The values below are calculated with PBE+D3(BJ) in ABINIT and cover the electron affinity, energy above the bulk and minimum direct gap of 6 sheets that contain tellurium.

```
crystal           form  electron affinity (eV)  energy above the bulk (J/m²)  minimum direct gap (eV)
GaGeTe    single layer                     4.1                           0.3                     0.97
Sb2Te2Se      2 layers                     4.3                           0.5                     0.44
Li2TeO3       2 layers                     2.1                           0.5                     3.55
InTe          2 layers                     4.1                           0.3                     1.09
Bi2TeSe2      2 layers                     4.8                           0.4                     0.72
Bi2Te3        2 layers                     4.4                           0.5                     0.59
```

- Of all crystals listed, Bi2TeSe2 shows the largest electron affinity, at 4.8 eV, while Li2TeO3 shows the smallest, at 2.1 eV.
- The data show a broad trend in which the electron affinity is smaller where the minimum direct gap is larger.
- Bi2TeSe2 departs from this trend: its minimum direct gap is larger than that of Sb2Te2Se (0.72 eV against 0.44 eV), yet its electron affinity is larger (4.8 eV against 4.3 eV).